**Computed band gap, density and mean nearest-neighbour distance for crystals of space group Cm**

These are calculated values, not measured ones: band gap, density and mean nearest-neighbour distance for 16 crystals of space group Cm, computed with PBEsol using the unnamed plane-wave code. The mean atomic mass column needs no calculation, since it is fixed by the formula.

\begin{tabular}{lrrrr}
\hline
crystal & band gap (eV) & mean atomic mass (u) & density (g/cm³) & mean nearest-neighbour distance (Å) \\
\hline
Ni3Sn3Bi & 0.0 & 105.88 & 9.65 & 2.5920 \\
W2P3N & 0.0 & 79.10 & 9.19 & 2.0326 \\
Sc2TiSiO7 & 4.1 & 25.26 & 3.44 & 1.7755 \\
Si3Ge2 & 0.4 & 45.90 & 3.63 & 2.3715 \\
La3AgAu3Sn4 & 0.0 & 144.58 & 9.91 & 2.8843 \\
Sc2GaInSiO8 & 2.9 & 33.12 & 4.85 & 1.9115 \\
MgZn4S2O3 & 0.8 & 39.79 & 4.57 & 2.0470 \\
Zr2WMoO10 & 0.8 & 44.44 & 5.43 & 1.8830 \\
Mg5CdSe6 & 2.1 & 58.98 & 3.70 & 2.5739 \\
ZrHfTi2MoN5 & 0.0 & 53.14 & 8.49 & 2.1118 \\
Sc2AlGaO6 & 2.9 & 28.26 & 4.31 & 1.9214 \\
In3Ag5S4 & 0.0 & 84.34 & 5.61 & 2.4425 \\
AlGaIn4P6 & 1.0 & 61.82 & 4.36 & 2.4593 \\
AlIn4Sb2P3 & 0.0 & 82.27 & 4.96 & 2.5366 \\
Zn3In3AsP2Te3 & 0.4 & 88.36 & 5.42 & 2.4713 \\
ScAlIn2N4 & 1.3 & 44.70 & 5.39 & 2.0018 \\
\hline
\end{tabular}

Of all entries, La3AgAu3Sn4 has the highest density (9.91 g/cm³), while the density of Sc2TiSiO7 is lowest (3.44 g/cm³). The band gap and the density tend to move in opposite directions in this table. An exception to this is Sc2GaInSiO8 compared with Si3Ge2. Its band gap is larger (2.9 eV against 0.4 eV), and still its density (4.85 g/cm³) is higher than that of Si3Ge2 (3.63 g/cm³). The 3 crystals that contain nitrogen have a mean density of 7.69 g/cm³, against 5.37 g/cm³ for the rest.